**Calculated bulk modulus and cohesive energy for crystals that contain silicon**

The following table gives the bulk modulus and cohesive energy of 6 crystals that contain silicon. The values are results of r2SCAN calculations carried out in the unnamed code.

```
crystal,structure,bulk modulus (GPa),cohesive energy (eV/atom)
Ge3Si,I4/mmm,62,3.42
LuSi,Cmcm,101,5.34
BSi,P6_3mc,124,5.03
SiS2,Ibam,6,4.28
ZrSiO,P4/nmm,184,6.34
Zr2Si,I4/mcm,131,6.17
```

Of the crystals in the table, ZrSiO has the highest bulk modulus, at 184 GPa, and SiS2 the lowest, at 6 GPa. The cohesive energy and the bulk modulus broadly go together: crystals whose cohesive energy is higher mostly have a higher bulk modulus. The tendency fails for LuSi relative to BSi: the cohesive energy is higher for LuSi (5.34 eV/atom, as against 5.03 eV/atom), whereas the bulk modulus is lower (101 GPa, as against 124 GPa).